Point defects in crystals that contain cadmium: maximum gap near the Fermi level and defect formation energy

For 8 point defects in crystals that contain cadmium we calculated the maximum gap near the Fermi level and defect formation energy with r2SCAN in the unnamed plane-wave code, and the table collects those values.

| crystal | crystal structure | defect | max. gap near the Fermi level (eV) | defect formation energy (eV) |
|---|---|---|---|---|
| ZnCdSn2O6 | R3 | O vacancy (4-fold site), cell of 39 atoms | 1.6 | 3.857 |
| MgZnCd2TeS3 | Pm | S vacancy (next to 1 Cd, 2 Mg and 1 Zn), cell of 31 atoms | 2.0 | 3.824 |
| Cd2SeS | P-4m2 | Se vacancy, cell of 31 atoms | 1.8 | 3.170 |
| CdTe | wurtzite | Te interstitial, cell of 37 atoms | 0.8 | 2.853 |
| CrAl3Cd2S8 | R-3m | N interstitial, cell of 29 atoms | 1.2 | 2.745 |
| CdHgS2 | R3m | S vacancy (next to 1 Cd and 3 Hg), cell of 27 atoms | 1.3 | 1.807 |
| ZnCd2Hg3Te3S3 | Cm | Ar interstitial, cell of 37 atoms | 0.3 | 1.540 |
| Cd2SnO4 | Pbam | Al interstitial, cell of 29 atoms | 0.4 | 1.254 |

For defect formation energy, the two ends are the O vacancy in ZnCdSn2O6 at 3.857 eV and the Al interstitial in Cd2SnO4 at 1.254 eV. Now compare defect formation energy with maximum gap near the Fermi level: crystals with a higher defect formation energy mostly have a larger maximum gap near the Fermi level too. Against the trend, the Te interstitial in CdTe has a higher defect formation energy than the S vacancy in CdHgS2, 2.853 eV against 1.807 eV, and a maximum gap near the Fermi level that is smaller, 0.8 eV against 1.3 eV. The energies below are for neutral defects, with atoms exchanged with the pure elements.